### Calculated elastic constant C11, mean nearest-neighbour distance and minimum optical phonon frequency for crystals of space group P-3m1

We ran SevenNet-l3i5 calculations in SevenNet 0.13.0 on 7 crystals of space group P-3m1, and what you see in the table are the resulting elastic constant C11, mean nearest-neighbour distance and minimum optical phonon frequency.

| crystal | C11 (GPa) | mean nearest-neighbour distance (Å) | min. optical phonon at Γ (cm⁻¹) |
|---|---|---|---|
| ScInCu2O4 | 163 | 1.9262 | 45.1 |
| AlInCu2O4 | 188 | 1.9122 | 54.4 |
| CuPd5Sn6 | 103 | 2.7305 | 37.8 |
| Hf2AlC3 | 406 | 2.2653 | 91.7 |
| Ni2Ge3 | 122 | 2.4933 | 68.5 |
| FeCo2Si6 | 224 | 2.3112 | 58.6 |
| GaInBi2O6 | 52 | 2.2416 | -198.3 |

A crystal with a higher elastic constant C11 here usually also has a higher minimum optical phonon frequency, though it isn't a strict rule. Against the trend, AlInCu2O4 has a higher elastic constant C11 than Ni2Ge3, 188 GPa against 122 GPa, and a minimum optical phonon frequency that is lower, 54.4 cm⁻¹ against 68.5 cm⁻¹.

One thing to keep in mind when reading the table: the negative phonon frequencies are really imaginary frequencies, and they mean the structure is not stable as it stands.